The values in the table are computed ones: the elastic constant C11, Fermi velocity and transverse speed of sound of 6 crystals of the CsCl type, from vdW-DF-cx runs in SIESTA 5.4.2. Unlike the other columns, the mean atomic mass needs no calculation. It follows from the formula.

| crystal | C11 (GPa) | mean atomic mass (u) | mean Fermi velocity (×10⁵ m/s) | transverse speed of sound (km/s) |
|---|---|---|---|---|
| VMn | 551.91 | 53 | 5.12 | 4.249 |
| MnCo | 314.44 | 57 | 3.14 | 3.607 |
| VFe | 305.98 | 53 | 2.78 | 2.957 |
| AlCo | 278.47 | 43 | 2.99 | 4.236 |
| FeRh | 267.60 | 79 | 2.99 | 2.803 |
| LuAu | 168.47 | 186 | 7.20 | 1.788 |

The highest elastic constant C11 belongs to VMn (551.91 GPa), the lowest elastic constant C11 to LuAu (168.47 GPa). There is a tendency in the table: a higher elastic constant C11 mostly comes with a higher transverse speed of sound. The tendency does not hold for MnCo and AlCo. The elastic constant C11 of MnCo is higher, 314.44 GPa compared with 278.47 GPa, but its transverse speed of sound, 3.607 km/s, is lower than that of AlCo, 4.236 km/s.